## Computed net spin moment per atom and formation energy across crystals that contain oxygen

The table lists the net spin moment per atom and formation energy of 11 crystals that contain oxygen, calculated with PBE+U in VASP.

```
crystal      structure  net moment per atom (μB)  formation energy (eV/atom)
YMn4Pd3O12        Im-3                      0.65                      -1.787
BaTi2Mn2O9        Pmmn                      0.43                      -2.773
Ba6VMn3O14        Amm2                      0.42                      -2.663
MnAl2BiO6           R3                      0.40                      -2.499
Ca3CrPtO6         C2/c                      0.36                      -2.470
NaCr3Al4O12        R-3                      0.35                      -2.603
MgZnCrO4        P4_322                      0.29                      -2.226
Sr5V3Co2O14      P-3m1                      0.21                      -2.691
Cs2K4Ni2O5    P4_2/mnm                      0.00                      -1.287
Ca3Co2O6          R-3c                      0.00                      -2.422
Sr2VWO6          Fm-3m                      0.00                      -2.812
```

The data give no sign of a clear connection between net spin moment per atom and formation energy. The 4 crystals that contain manganese have a mean net spin moment per atom of 0.47 μB, the others a mean of 0.17 μB.